**Crystals of four elements: mean nearest-neighbour distance and elastic constant C33**

The table lists mean nearest-neighbour distance and elastic constant C33 for 11 crystals of four elements. All values were calculated with MACE-MPA-0 in MACE.

\begin{tabular}{lrr}
\hline
crystal & mean nearest-neighbour distance (Å) & C33 (GPa) \\
\hline
ScAl2InO6 (P-3m1) & 1.9389 & 299.5 \\
AlFe2BiO6 (R3) & 2.0010 & 227.9 \\
KYCo2O6 (P4/mmm) & 2.0422 & 283.7 \\
LiGaPb2O6 (P-31m) & 2.0874 & 211.8 \\
Zr2NbAl3N6 (P3m1) & 2.1286 & 434.3 \\
NbCrSiC (P4/mmm) & 2.2601 & 169.5 \\
Co5Ru2Si2Ge2 (P3m1) & 2.3280 & 232.8 \\
MgAlGaSe4 (R3m) & 2.4965 & 72.2 \\
Mg4TeSe2S (I-42m) & 2.5594 & 59.6 \\
In6SbAs4P (R3) & 2.6541 & 100.7 \\
GeSnSeS (P4/mmm) & 2.8500 & 146.3 \\
\hline
\end{tabular}

Zr2NbAl3N6 has the highest elastic constant C33 in the table, at 434.3 GPa. Mg4TeSe2S has the lowest, at 59.6 GPa. Crystals with a higher elastic constant C33 mostly have a smaller mean nearest-neighbour distance.

Compare Zr2NbAl3N6 with AlFe2BiO6. The elastic constant C33 is 434.3 GPa for Zr2NbAl3N6 and 227.9 GPa for AlFe2BiO6. The mean nearest-neighbour distance is 2.1286 Å for Zr2NbAl3N6 and 2.0010 Å for AlFe2BiO6, so Zr2NbAl3N6 has the larger mean nearest-neighbour distance despite its higher elastic constant C33. Another case is Co5Ru2Si2Ge2 compared with LiGaPb2O6. Co5Ru2Si2Ge2 has the higher elastic constant C33 of the two, 232.8 GPa, while LiGaPb2O6 has 211.8 GPa. However, the mean nearest-neighbour distance of Co5Ru2Si2Ge2 is 2.3280 Å, which is larger than the value for LiGaPb2O6, 2.0874 Å. Averaged over the 3 crystals that contain selenium, the elastic constant C33 is 92.7 GPa. Over the remaining crystals it is 245.0 GPa.

The calculations say nothing about whether each crystal can be made. Some of them exist only on paper.